### Table: electron affinity, ionisation energy and band gap, films that contain gallium

Calculated electron affinity, ionisation energy and band gap for 8 films that contain gallium (PBE+D3(BJ), CP2K). Before these runs the structures were relaxed with a different method, PBE.

| crystal | crystal structure | film | electron affinity (eV) | ionisation energy (eV) | band gap (eV) |
|---|---|---|---|---|---|
| AlGaO3(11-20) | R-3 | 4.9 Å | 4.91 | 6.9 | 1.944 |
| GaInAs2(11-20) | P3m1 | 4.2 Å | 3.50 | 5.3 | 1.784 |
| AgGaS2(110) | I-42d | 8.2 Å | 4.39 | 6.0 | 1.610 |
| GaN(110) | zinc blende | 8.0 Å | 4.30 | 5.7 | 1.383 |
| Ga2SbAs(11-20) | R3m | 4.2 Å | 3.83 | 5.0 | 1.199 |
| Ga3AlAs4(010) | Cm | 6.1 Å | 4.47 | 5.4 | 0.896 |
| GaSb(110) | zinc blende | 8.8 Å | 3.99 | 4.5 | 0.521 |
| GaInAsN(11-20) | P3m1 | 5.7 Å | 4.73 | 5.2 | 0.420 |

On the whole, crystals with a higher ionisation energy also have a larger band gap, though not without exception. Against the trend, GaN(110) has a band gap of 1.383 eV, smaller than the 1.784 eV of GaInAs2(11-20), even though its ionisation energy of 5.7 eV is higher than the 5.3 eV of GaInAs2(11-20). The largest band gap in the table is that of AlGaO3(11-20) (1.944 eV), the smallest that of GaInAsN(11-20) (0.420 eV).